Crystals that contain gallium: mean nearest-neighbour distance, maximum zone-centre phonon frequency without LO shift and elastic constant C11

Calculations with PET-OMat-S in UPET 0.3.1 gave the mean nearest-neighbour distance, maximum zone-centre phonon frequency without LO shift and elastic constant C11 of 15 crystals that contain gallium. The table below shows the results.

| crystal | mean nearest-neighbour distance (Å) | max. phonon at Γ, no LO shift (cm⁻¹) | C11 (GPa) |
|---|---|---|---|
| Ga3B2N5 (I-4m2) | 1.770 | 1002.3 | 433.06 |
| GaB2PN2 (I-4m2) | 1.785 | 881.0 | 404.00 |
| Mn3Ga (Pm-3n) | 2.332 | 302.4 | 341.87 |
| Al4GaIn7N12 (P3m1) | 2.015 | 714.9 | 246.26 |
| Al2Ga2SbN3 (P3m1) | 2.046 | 699.1 | 216.51 |
| Cr2GaCo (Heusler) | 2.540 | 264.6 | 176.26 |
| GaNi4Ge3 (Im-3m) | 2.556 | 209.1 | 144.65 |
| Al2GaSbAs2 (I-4m2) | 2.535 | 353.1 | 108.06 |
| AlGa4InAs6 (P3m1) | 2.507 | 349.3 | 104.68 |
| AlGa2Sb2P (I-4m2) | 2.567 | 338.8 | 102.56 |
| AlGa2BSb4 (R3m) | 2.538 | 520.9 | 92.98 |
| Al6GaSb7 (I-4m2) | 2.696 | 329.5 | 91.55 |
| BaZrGa6 (P4/mmm) | 2.990 | 174.3 | 88.82 |
| GaInSb2 (P4/mmm) | 2.990 | 145.5 | 63.74 |
| AlGaBi2 (I-42d) | 2.799 | 269.3 | 54.22 |

Of the crystals in the table, Ga3B2N5 has the highest elastic constant C11, at 433.06 GPa. AlGaBi2 has the lowest, at 54.22 GPa. The mean nearest-neighbour distance and the elastic constant C11 tend to move in opposite directions. A larger mean nearest-neighbour distance usually goes with a lower elastic constant C11. Cr2GaCo and AlGa4InAs6 are an exception. Cr2GaCo has the larger mean nearest-neighbour distance (2.540 Å against 2.507 Å). Yet its elastic constant C11 is higher, at 176.26 GPa against 104.68 GPa. The mean nearest-neighbour distance of GaNi4Ge3, 2.556 Å, is larger than the 2.538 Å of AlGa2BSb4. Even so, the elastic constant C11 of GaNi4Ge3 is higher, at 144.65 GPa compared with 92.98 GPa for AlGa2BSb4. This is also an exception. The table holds 4 crystals that contain nitrogen. The mean elastic constant C11 is 324.96 GPa for these and 124.49 GPa for the rest.